# Point defects in crystals that contain oxygen and their calculated outward shift of the neighbours, maximum gap near the Fermi level and maximum shift of a host atom

Below are the outward shift of the neighbours, maximum gap near the Fermi level and maximum shift of a host atom of 8 point defects in crystals that contain oxygen. All values were calculated at the PBE level with the unnamed code.

```
crystal     crystal structure                                             defect  mean outward shift of neighbours (Å)  max. gap near the Fermi level (eV)  max. shift of a host atom (Å)
BaTiO3                   P4mm                       Ba vacancy, cell of 39 atoms                                  0.05                               2.101                          0.073
Sr2MgWO6                 I4/m                 W-on-Mg antisite, cell of 40 atoms                                 -0.07                               2.142                          0.120
Na2O             antifluorite                        O vacancy, cell of 47 atoms                                  0.13                               1.160                          0.134
ZrHfTi2O8                Pmm2  Hf-on-Ti antisite (site 2 of 2), cell of 24 atoms                                  0.09                               2.180                          0.141
ScAl2InO6                  R3                Al-on-Sc antisite, cell of 40 atoms                                 -0.12                               3.305                          0.179
Li2MgMn3O8               R-3m                Li-on-Mn antisite, cell of 28 atoms                                  0.13                               0.266                          0.184
TiO2                   C222_1          O vacancy (site 1 of 3), cell of 35 atoms                                 -0.15                               2.635                          0.216
TiSi2O6                    C2          O vacancy (site 3 of 3), cell of 35 atoms                                 -0.28                               2.646                          0.374
```

The outward shift of the neighbours and the maximum gap near the Fermi level broadly move in opposite directions. Crystals with a larger outward shift of the neighbours mostly have a smaller maximum gap near the Fermi level. Compare the Hf-on-Ti antisite in ZrHfTi2O8 with the Ba vacancy in BaTiO3. The outward shift of the neighbours is 0.09 Å for the Hf-on-Ti antisite in ZrHfTi2O8 and 0.05 Å for the Ba vacancy in BaTiO3, so it is larger for the Hf-on-Ti antisite in ZrHfTi2O8, yet the maximum gap near the Fermi level of the Hf-on-Ti antisite in ZrHfTi2O8, 2.180 eV, is larger than the 2.101 eV of the Ba vacancy in BaTiO3. Of the crystals listed, the Al-on-Sc antisite in ScAl2InO6 has the largest maximum gap near the Fermi level, at 3.305 eV, while the Li-on-Mn antisite in Li2MgMn3O8 has the smallest, at 0.266 eV.